## Values of mean nearest-neighbour distance and surface energy for films that contain vanadium

In the following table, 9 films that contain vanadium are compared by their mean nearest-neighbour distance and surface energy, as calculated with SevenNet-0 in SevenNet.

| crystal | crystal structure | film | mean nearest-neighbour distance (Å) | surface energy (J/m²) |
|---|---|---|---|---|
| V2Tl4O7(10-10) | P-3m1 | 15.8 Å | 2.01 | 0.2 |
| BiVO4(110) | I4_1/amd | 5.2 Å | 1.83 | 0.4 |
| TiV3O8(001) | Immm | 9.8 Å | 1.87 | 0.5 |
| Mg2V2O7(110) | C2/m | 10.1 Å | 1.80 | 0.5 |
| Ta2VC3(010) | Immm | 4.4 Å | 2.02 | 1.2 |
| TiVSi4(110) | F222 | 4.1 Å | 2.52 | 1.6 |
| TaVN2(11-20) | P-6m2 | 8.6 Å | 2.01 | 1.7 |
| VNiPt(010) | Imm2 | 5.5 Å | 2.52 | 2.3 |
| VW(010) | Cmmm | 11.0 Å | 2.63 | 3.7 |

- Among these crystals, VW(010) shows the highest surface energy (3.7 J/m²), while V2Tl4O7(10-10) shows the lowest (0.2 J/m²).
- As a rule, though with some exceptions, the surface energy is higher for crystals whose mean nearest-neighbour distance is larger.
- Compared with Mg2V2O7(110), V2Tl4O7(10-10) has a larger mean nearest-neighbour distance (2.01 Å versus 1.80 Å) but a lower surface energy (0.2 J/m² versus 0.5 J/m²), contrary to the general pattern.
- Averaged over the 4 crystals that contain oxygen, the surface energy is 0.4 J/m². The remaining crystals give a mean of 2.1 J/m².